Worked example with point defects in crystals that contain nitrogen: maximum atomic spin moment and maximum gap near the Fermi level

In this example, VASP and MS2 were used to calculate the maximum atomic spin moment and maximum gap near the Fermi level for 8 point defects in crystals that contain nitrogen, and the results are collected in the table below. As a preparation step, all crystal structures were relaxed with r2SCAN.

```
crystal   crystal structure                              defect  max. spin moment of an atom (μB)  max. gap near the Fermi level (eV)
Sr2SiCN4               C2/m          Sb-doped, cell of 32 atoms                               0.2                                0.95
YScInN3                P3m1         Y vacancy, cell of 23 atoms                               0.4                                1.05
AlGa5N6                  R3                              10% Fe                               3.9                                1.56
Si2SnN4                  Pm          Ga-doped, cell of 28 atoms                               0.1                                1.95
Si2GeN4              P2_1/m           C-doped, cell of 28 atoms                               0.4                                2.33
BN                        –  B vacancy, sheet, cell of 31 atoms                               0.6                                2.55
Al5Ga3N8                 Pm          Mg-doped, cell of 32 atoms                               0.3                                3.11
Ba2H3NO6              P-62m          La-doped, cell of 24 atoms                               0.3                                3.18
```

A quick scan shows that the maximum gap near the Fermi level ranges from 0.95 eV for Sb-doped Sr2SiCN4 up to 3.18 eV for La-doped Ba2H3NO6. A first guess might be that maximum gap near the Fermi level and maximum atomic spin moment go together, but in this table they show no clear relation.